The table lists the Fermi velocity and net spin moment per atom of 17 crystals that contain manganese, as calculated with LDA in GPAW 26.7.0. All structures had previously been relaxed using PBEsol. Unlike the other columns, the mean atomic mass follows from the formula alone.

```
crystal	mean Fermi velocity (×10⁵ m/s)	net moment per atom (μB)	mean atomic mass (u)
MnAg2Sn (Heusler)	6.53	1.01	97.3
MnCo2Pb (Heusler)	5.11	1.26	95.0
MnGaNiPt (F-43m)	4.55	0.99	94.6
MnCdCoSi (P4mm)	4.11	0.61	63.6
MnNiRhSn (F-43m)	3.96	1.03	83.8
MnAs (NiAs type)	3.16	1.12	64.9
MnFe2 (CdI2 type)	2.94	0.00	55.5
Mn2CoPd (P4/mmm)	2.91	2.18	68.8
MnAl2 (P4/mmm)	2.83	0.24	36.3
MnS (NiAs type)	2.46	0.00	43.5
MnHgTeSe (P3m1)	2.06	1.21	115.5
MnCoNiPd (Pmm2)	2.05	1.45	69.7
KMnSe2 (R3m)	1.99	0.96	63.0
MnHgSeS (P3m1)	1.95	1.23	91.6
MnCoSb (half-Heusler)	1.68	0.95	78.5
NbMnTlCo (F-43m)	1.53	0.00	102.8
MnAlCo2 (Heusler)	1.49	1.00	49.9
```

Within this set, the Fermi velocity and the mean atomic mass vary without a clear connection. The highest Fermi velocity in the table is found for MnAg2Sn (6.53 ×10⁵ m/s), the lowest for MnAlCo2 (1.49 ×10⁵ m/s).